### Results for crystals that contain tellurium: Young's modulus and density

The table lists Young's modulus and density for 7 crystals that contain tellurium. All values were calculated with rev-vdW-DF2 in VASP.

<table>
<tr><th>crystal</th><th>structure</th><th>Young's modulus (GPa)</th><th>density (g/cm³)</th></tr>
<tr><td>HfTe2</td><td>Pa-3</td><td>72.1</td><td>8.151</td></tr>
<tr><td>Pb3Te2Se</td><td>P-3m1</td><td>65.7</td><td>8.082</td></tr>
<tr><td>Ge4TeSe3</td><td>Pm</td><td>39.3</td><td>5.498</td></tr>
<tr><td>Bi2Te2O</td><td>C2/m</td><td>41.0</td><td>8.287</td></tr>
<tr><td>Sb2Te2Se3</td><td>C2/m</td><td>25.2</td><td>5.646</td></tr>
<tr><td>WMoTe4</td><td>P-6m2</td><td>75.9</td><td>8.605</td></tr>
<tr><td>BiSbTe3</td><td>R3m</td><td>53.5</td><td>7.030</td></tr>
</table>

A higher Young's modulus tends to go with a higher density. This is a tendency, not a strict rule. An exception: Pb3Te2Se has a higher Young's modulus than Bi2Te2O (65.7 GPa against 41.0 GPa), yet its density of 8.082 g/cm³ is lower than the 8.287 g/cm³ of Bi2Te2O. The density ranges from 5.498 g/cm³ for Ge4TeSe3 to 8.605 g/cm³ for WMoTe4. Splitting the table, the 3 crystals that contain selenium average 6.409 g/cm³ in density. The others average 8.018 g/cm³.